The table listed the density of states near the Fermi level, distance to the site's neighbours and change in volume per atom of 9 point defects in crystals that contain gold, calculated with PBE in the unnamed code.

| crystal | crystal structure | defect | DOS within 0.4 eV of the Fermi level (states/eV per atom) | mean distance to neighbours (Å) | change in volume (%) |
|---|---|---|---|---|---|
| Ag3Au3Sn2 | Amm2 | Ni-doped, cell of 32 atoms | 0.3 | 2.9533 | -1.222 |
| Au | fcc | Co-doped, cell of 27 atoms | 0.4 | 2.8834 | -1.084 |
| Au3Pt5 | I4/mmm | Ag-doped, cell of 32 atoms | 0.9 | 2.8469 | -0.110 |
| CuAu4 | R-3m | Ag-doped, cell of 35 atoms | 0.3 | 2.9380 | -0.065 |
| MnAu2 | I4/mmm | Ag-doped, cell of 27 atoms | 0.4 | 2.8497 | -0.015 |
| In3Ag2Au3Pd4 | Imm2 | 11.1% Hg | 0.3 | 2.9403 | 0.038 |
| CuAuSn8 | C222 | Li-doped, cell of 40 atoms | 0.4 | 2.8618 | 0.273 |
| Li2AuP | P6_3/mmc | 12.5% Mg | 0.1 | 2.5740 | 0.357 |
| Zr2Au | I4/mmm | Cd-doped, cell of 27 atoms | 0.7 | 3.0868 | 0.503 |

The change in volume per atom of a crystal here gave no useful indication of its distance to the site's neighbours. Cd-doped Zr2Au showed the largest distance to the site's neighbours in the table (3.0868 Å), while the smallest distance to the site's neighbours, 2.5740 Å, was found for Li2AuP with 12.5% Mg.